# Computed outward shift of the neighbours, maximum shift of a host atom, maximum gap near the Fermi level and defect formation energy of point defects in crystals that contain gallium

Each row is one of 9 point defects in crystals that contain gallium. The columns hold the outward shift of the neighbours, maximum shift of a host atom, maximum gap near the Fermi level and defect formation energy. We calculated them in VASP with PBE.

```json
[
  {"crystal": "Al2Ga3InP6", "crystal structure": "Pm", "defect": "In-on-Al antisite (site 1 of 2), cell of 24 atoms", "mean outward shift of neighbours (Å)": 0.1, "max. shift of a host atom (Å)": 0.16, "max. gap near the Fermi level (eV)": 1.449, "defect formation energy (eV)": 0.941},
  {"crystal": "Al2GaN3", "crystal structure": "P3m1", "defect": "N vacancy (site 5 of 6), cell of 47 atoms", "mean outward shift of neighbours (Å)": 0.0, "max. shift of a host atom (Å)": 0.07, "max. gap near the Fermi level (eV)": 2.350, "defect formation energy (eV)": 5.568},
  {"crystal": "GaAlN2", "crystal structure": "P3m1", "defect": "Al-on-Ga antisite (site 1 of 2), cell of 32 atoms", "mean outward shift of neighbours (Å)": 0.0, "max. shift of a host atom (Å)": 0.06, "max. gap near the Fermi level (eV)": 2.730, "defect formation energy (eV)": -1.906},
  {"crystal": "GaB3P4", "crystal structure": "P-43m", "defect": "Ga vacancy, cell of 31 atoms", "mean outward shift of neighbours (Å)": -0.2, "max. shift of a host atom (Å)": 0.20, "max. gap near the Fermi level (eV)": 0.277, "defect formation energy (eV)": 2.579},
  {"crystal": "Al3GaAsP3", "crystal structure": "Pmm2", "defect": "P vacancy (site 3 of 3), cell of 31 atoms", "mean outward shift of neighbours (Å)": -0.1, "max. shift of a host atom (Å)": 0.21, "max. gap near the Fermi level (eV)": 0.990, "defect formation energy (eV)": 3.852},
  {"crystal": "Ga4GeO8", "crystal structure": "C2/m", "defect": "Ga vacancy (6-fold site), cell of 25 atoms", "mean outward shift of neighbours (Å)": 0.2, "max. shift of a host atom (Å)": 0.32, "max. gap near the Fermi level (eV)": 1.911, "defect formation energy (eV)": 9.364},
  {"crystal": "AlGa2InO6", "crystal structure": "Cm", "defect": "In-on-Ga antisite (6-fold site), cell of 30 atoms", "mean outward shift of neighbours (Å)": 0.1, "max. shift of a host atom (Å)": 0.18, "max. gap near the Fermi level (eV)": 2.192, "defect formation energy (eV)": 0.548},
  {"crystal": "AlGa2In3N6", "crystal structure": "Cm", "defect": "N vacancy (next to 1 Al, 2 Ga and 1 In), cell of 35 atoms", "mean outward shift of neighbours (Å)": 0.2, "max. shift of a host atom (Å)": 0.83, "max. gap near the Fermi level (eV)": 1.245, "defect formation energy (eV)": 2.600},
  {"crystal": "GaIn3As4", "crystal structure": "P-43m", "defect": "As vacancy, cell of 31 atoms", "mean outward shift of neighbours (Å)": -0.2, "max. shift of a host atom (Å)": 0.53, "max. gap near the Fermi level (eV)": 0.423, "defect formation energy (eV)": 2.387}
]
```

Compare the maximum shift of a host atom with the maximum gap near the Fermi level. On the whole, a larger maximum shift of a host atom comes with a smaller maximum gap near the Fermi level. The tendency does not always hold. For the N vacancy in AlGa2In3N6 the maximum shift of a host atom is 0.83 Å, for the Ga vacancy in GaB3P4 it is 0.20 Å. The maximum gap near the Fermi level of the N vacancy in AlGa2In3N6 is 1.245 eV, which is larger than the 0.277 eV of the Ga vacancy in GaB3P4. The mean maximum gap near the Fermi level is 1.826 eV for the 6 crystals that contain aluminium. It is 0.870 eV for all the others.

The defects are neutral. Their energies are for atoms exchanged with the pure elements.